Calculated minimum direct gaps of crystals of space group Pmm2

Calculations with AM05, run in SIESTA, supplied the minimum direct gaps of the 9 crystals of space group Pmm2 collected in the table below. These calculations started from structures already relaxed with PBEsol. The mean atomic mass listed in the table is not a result of the calculations. It follows directly from the chemical formula.

```
crystal     mean atomic mass (u)  minimum direct gap (eV)
Si5Ge6Sn                      58                    0.315
Si7Ge5                        47                    0.473
Al2In2Sb3P                    85                    0.488
YSc2InN4                      44                    0.622
ZrHf2GeO8                     54                    1.060
Al2In2As3P                    67                    1.069
ZrHf2SiO8                     50                    1.702
Zr2HfTiO8                     45                    1.774
ZrHf2TiO8                     52                    2.309
```

Comparing the mean atomic mass with the minimum direct gap reveals no obvious pattern among these crystals. A mean minimum direct gap of 1.711 eV for the 4 crystals that contain oxygen stands against 0.593 eV for all the others.